# Crystals that contain palladium and their degree of spin polarisation near the Fermi level, net spin moment per atom and formation energy

The table lists the degree of spin polarisation near the Fermi level, net spin moment per atom and formation energy of 7 crystals that contain palladium. We calculate all values with PBEsol in GPAW.

| crystal | structure | degree of spin polarisation (%) | net moment per atom (μB) | formation energy (eV/atom) |
|---|---|---|---|---|
| CoPd | CsCl type | 87 | 1.12 | 0.211 |
| Ni3Pd | C2/m | 79 | 0.59 | 0.037 |
| Co7Pd | Fmmm | 73 | 1.50 | 0.057 |
| Ni5Pd2Pt | Cmmm | 72 | 0.56 | 0.014 |
| InCoAgPd3 | P3m1 | 69 | 0.34 | -0.107 |
| CoPd5 | C2/m | 57 | 0.64 | 0.029 |
| Fe6CoNi2Pd | P4mm | 42 | 1.89 | 0.026 |

As a rule, the table shows a higher degree of spin polarisation near the Fermi level for crystals whose formation energy is higher. The trend breaks for CoPd5 and Ni5Pd2Pt. Although the formation energy of CoPd5 is higher (0.029 eV/atom, compared with 0.014 eV/atom for Ni5Pd2Pt), the degree of spin polarisation near the Fermi level of CoPd5 is lower (57 %, compared with 72 %). The formation energy ranges from -0.107 eV/atom for InCoAgPd3 up to 0.211 eV/atom for CoPd.